# Crystals that contain germanium compared by Young's modulus and elastic constant C33

The table lists the Young's modulus and elastic constant C33 of 10 crystals that contain germanium, calculated with PET-OMat-S in UPET.

```
crystal       structure  Young's modulus (GPa)  C33 (GPa)
ZrGe5Pb4            I-4                     15         45
Lu2GeTe           I-42d                     10         48
Ac4CdHgGe2         R-3m                     37         71
Be2GeSnAs4          I-4                    103        103
SiGe2              P3m1                    119        148
DyCo2GeSn          I4mm                    136        160
SiGe           wurtzite                    125        169
Ni3PdSiGe          P3m1                    143        200
Ti4Co7Si3Ge3        R3m                    267        328
TaMoSi3Ge          P4mm                    325        394
```

Where the Young's modulus is higher, the elastic constant C33 tends to be higher as well. ZrGe5Pb4 and Lu2GeTe go against it. Although the Young's modulus of ZrGe5Pb4 (15 GPa) is higher than that of Lu2GeTe (10 GPa), its elastic constant C33 (45 GPa) is lower than the 48 GPa of Lu2GeTe.

Of these, TaMoSi3Ge has the highest elastic constant C33 (394 GPa) and ZrGe5Pb4 the lowest elastic constant C33 (45 GPa). Averaged over the 5 crystals that contain silicon, the elastic constant C33 is 248 GPa, against 85 GPa for the others.